# Calculated mean nearest-neighbour distance and surface energy for films that contain gold

The mean nearest-neighbour distance and surface energy of 13 films that contain gold are given in the table. All of them were obtained from calculations with EAM in LAMMPS 22 Jul 2025.

| crystal | crystal structure | film | mean nearest-neighbour distance (Å) | surface energy (J/m²) |
|---|---|---|---|---|
| CuAu2Pt3(100) | C2/m | 12.7 Å | 2.6553 | 1.878 |
| AuPt3(111) | Cu3Au type | 9.3 Å | 2.7027 | 1.686 |
| Cu5Au2(100) | C2/m | 13.1 Å | 2.5237 | 1.684 |
| Cu2Au(11-20) | CdI2 type | 4.1 Å | 2.5013 | 1.682 |
| Fe2CoAu(110) | Pmmm | 8.5 Å | 2.5183 | 1.430 |
| CuAu(110) | P4/mmm | 6.0 Å | 2.6260 | 1.407 |
| Au2Pd(001) | Cmcm | 8.2 Å | 2.7583 | 1.213 |
| TiAu4(110) | I4/m | 4.6 Å | 2.6837 | 1.149 |
| AgAu2(0001) | CdI2 type | 21.1 Å | 2.8443 | 1.121 |
| AgAu4(10-11) | R-3m | 7.4 Å | 2.7456 | 1.090 |
| AuW(110) | CsCl type | 9.0 Å | 2.7809 | 1.028 |
| Ag8Au(110) | I4/mmm | 18.2 Å | 2.8526 | 0.912 |
| Ag2Au3(001) | Immm | 14.3 Å | 2.8069 | 0.904 |

Of the crystals in the table, Ag8Au(110) has the largest mean nearest-neighbour distance (2.8526 Å) and Cu2Au(11-20) the smallest mean nearest-neighbour distance (2.5013 Å). As a rough guide, the crystals whose mean nearest-neighbour distance is larger are mostly the ones whose surface energy is lower. Compare CuAu2Pt3(100) with Cu2Au(11-20): the mean nearest-neighbour distance is 2.6553 Å for CuAu2Pt3(100) and 2.5013 Å for Cu2Au(11-20), so CuAu2Pt3(100) has the larger mean nearest-neighbour distance. Even so, its surface energy of 1.878 J/m² is higher than the 1.682 J/m² of Cu2Au(11-20).